For 10 crystals of the NiAs type I give here the mean nearest-neighbour distance and lattice parameter c. The values come from my own calculations with HSE06, run in VASP 6.6.1.

```json
[
  {"crystal": "PbTe", "mean nearest-neighbour distance (Å)": 3.28, "c (Å)": 7.914},
  {"crystal": "HgTe", "mean nearest-neighbour distance (Å)": 3.06, "c (Å)": 7.296},
  {"crystal": "ZrS", "mean nearest-neighbour distance (Å)": 2.63, "c (Å)": 7.043},
  {"crystal": "BaO", "mean nearest-neighbour distance (Å)": 2.74, "c (Å)": 6.593},
  {"crystal": "AlSb", "mean nearest-neighbour distance (Å)": 2.85, "c (Å)": 6.282},
  {"crystal": "MgS", "mean nearest-neighbour distance (Å)": 2.60, "c (Å)": 6.130},
  {"crystal": "BeTe", "mean nearest-neighbour distance (Å)": 2.67, "c (Å)": 5.979},
  {"crystal": "AlAs", "mean nearest-neighbour distance (Å)": 2.62, "c (Å)": 5.925},
  {"crystal": "PdTe", "mean nearest-neighbour distance (Å)": 2.79, "c (Å)": 5.691},
  {"crystal": "BeSe", "mean nearest-neighbour distance (Å)": 2.44, "c (Å)": 5.515}
]
```

A larger lattice parameter c mostly goes with a larger mean nearest-neighbour distance in this table. The tendency does not hold for ZrS and PdTe: with 7.043 Å the lattice parameter c of ZrS is larger than the 5.691 Å of PdTe, while the mean nearest-neighbour distance of ZrS, 2.63 Å, is smaller than that of PdTe, 2.79 Å. The largest mean nearest-neighbour distance in the table belongs to PbTe (3.28 Å), the smallest to BeSe (2.44 Å).